## Young's modulus, volume per atom and bulk modulus for crystals that contain tellurium

Below are Young's modulus, volume per atom and bulk modulus of 8 crystals that contain tellurium. All values were calculated with LDA in SIESTA 5.4.2.

| crystal | structure | Young's modulus (GPa) | volume per atom (Å³) | bulk modulus (GPa) |
|---|---|---|---|---|
| ReTeS | P6_3mc | 95.74 | 19.536 | 70 |
| ZnCd3Te2S2 | Cmm2 | 44.15 | 26.385 | 64 |
| PdTe2 | Pa-3 | 85.81 | 23.727 | 98 |
| GaInAg2Te4 | I-4 | 45.74 | 30.601 | 56 |
| Mg3CdTe3Se | Pmm2 | 36.32 | 31.258 | 44 |
| Pb2TeSe | P4/mmm | 76.20 | 30.589 | 54 |
| ZrTeSe | P3m1 | 62.58 | 26.289 | 37 |
| Zn5Hg2TeS6 | R3m | 59.18 | 21.743 | 73 |

The largest volume per atom belongs to Mg3CdTe3Se (31.258 Å³), the smallest to ReTeS (19.536 Å³). Crystals with a larger volume per atom mostly have a lower Young's modulus. An exception: Pb2TeSe has a larger volume per atom than Zn5Hg2TeS6 (30.589 Å³ against 21.743 Å³), while its Young's modulus is higher (76.20 GPa against 59.18 GPa). Mean volume per atom: 22.555 Å³ for the 3 crystals that contain sulfur, 28.493 Å³ for the rest.